# Maximum shift of a host atom and outward shift of the neighbours of aluminium vacancies in crystals that contain nitrogen

Calculated values (PET-OMat-S, UPET) of the maximum shift of a host atom and outward shift of the neighbours for 12 aluminium vacancies in crystals that contain nitrogen follow.

| crystal | crystal structure | defect | max. shift of a host atom (Å) | mean outward shift of neighbours (Å) |
|---|---|---|---|---|
| Al6C3N2 | R-3m | Al vacancy (next to 1 C and 3 N), cell of 32 atoms | 0.716 | 0.16 |
| InAlN2 | R3m | Al vacancy, cell of 27 atoms | 0.459 | 0.38 |
| Ta3Al3N8 | Pm | Al vacancy (site 3 of 3), cell of 41 atoms | 0.431 | 0.24 |
| Al4GaInN6 | P3m1 | Al vacancy (site 3 of 4), cell of 35 atoms | 0.335 | 0.30 |
| Al4Ga3InN8 | Pm | Al vacancy (site 1 of 4), cell of 31 atoms | 0.309 | 0.25 |
| Al2GaN3 | P3m1 | Al vacancy (site 2 of 2), +2% biaxial strain in the (0001) plane, cell of 23 atoms | 0.260 | 0.26 |
| Sc5Al3N8 | Cmm2 | Al vacancy (site 1 of 2), cell of 31 atoms | 0.182 | 0.15 |
| Al2B3N5 | Cm | Al vacancy (site 2 of 2), cell of 29 atoms | 0.179 | 0.06 |
| Al2BN3 | – | Al vacancy, sheet, cell of 23 atoms | 0.168 | 0.16 |
| Sc2Al2InN5 | R-3m | Al vacancy, cell of 39 atoms | 0.120 | 0.12 |
| Sc3Al2N5 | R-3m | Al vacancy, cell of 39 atoms | 0.118 | 0.11 |
| AlTlNi6N2 | P4/mmm | Al vacancy, cell of 39 atoms | 0.112 | 0.09 |

Of all entries, the Al vacancy in Al6C3N2 has the largest maximum shift of a host atom, at 0.716 Å, and the Al vacancy in AlTlNi6N2 the smallest, at 0.112 Å. The tendency is clear but not strict: a larger outward shift of the neighbours usually means a larger maximum shift of a host atom.

The Al vacancy in Al2GaN3 and the Al vacancy in Al6C3N2 do not fit. The outward shift of the neighbours is larger for the Al vacancy in Al2GaN3 (0.26 Å against 0.16 Å), while the maximum shift of a host atom of the Al vacancy in Al2GaN3 is smaller (0.260 Å against 0.716 Å). For the 3 crystals that contain scandium, the mean maximum shift of a host atom is 0.140 Å, against 0.330 Å for the others.